### Crystals of space group C2/m that contain sulfur: Young's modulus, bulk modulus, mean nearest-neighbour distance and Debye temperature

The table below lists 16 crystals of space group C2/m that contain sulfur with their Young's modulus, bulk modulus, mean nearest-neighbour distance and Debye temperature, all of them calculated with PET-MAD-S 1.6 in UPET 0.3.1.

```
crystal	Young's modulus (GPa)	bulk modulus (GPa)	mean nearest-neighbour distance (Å)	elastic Debye temperature (K)
W2S3O3	90	53.2	2.003	322.54
WCS	304	224.8	2.045	486.12
BaW2S6	52	53.8	2.421	221.65
TiW2SnS8	74	45.3	2.430	286.50
HfTiMo2S8	88	51.7	2.435	337.03
Zr2TiSnS8	69	45.6	2.505	320.75
Ga6SbPS4	42	54.5	2.532	218.25
In4TeS3	41	27.3	2.581	195.24
TiZnTl2S4	44	35.3	2.586	198.73
Li2LuBiS4	73	47.2	2.690	283.61
Cd6Te2Se3S	68	54.1	2.792	224.91
Cd6Te3Se2S	70	58.6	2.873	225.11
Sn6Te2SeS3	52	36.8	2.879	208.91
Pb3SeS2	66	53.2	2.993	200.82
Pb2SeS	64	51.9	3.019	195.18
Pb4Te2SeS	57	44.7	3.098	176.22
```

If you sort by mean nearest-neighbour distance, the Debye temperatures tend to drop as you go, so a larger mean nearest-neighbour distance mostly goes with a lower Debye temperature. An exception is Cd6Te3Se2S: its mean nearest-neighbour distance is larger than that of In4TeS3 (2.873 Å against 2.581 Å), yet its Debye temperature is higher (225.11 K against 195.24 K). Of all the crystals here, the mean nearest-neighbour distance is largest for Pb4Te2SeS (3.098 Å) and smallest for W2S3O3 (2.003 Å).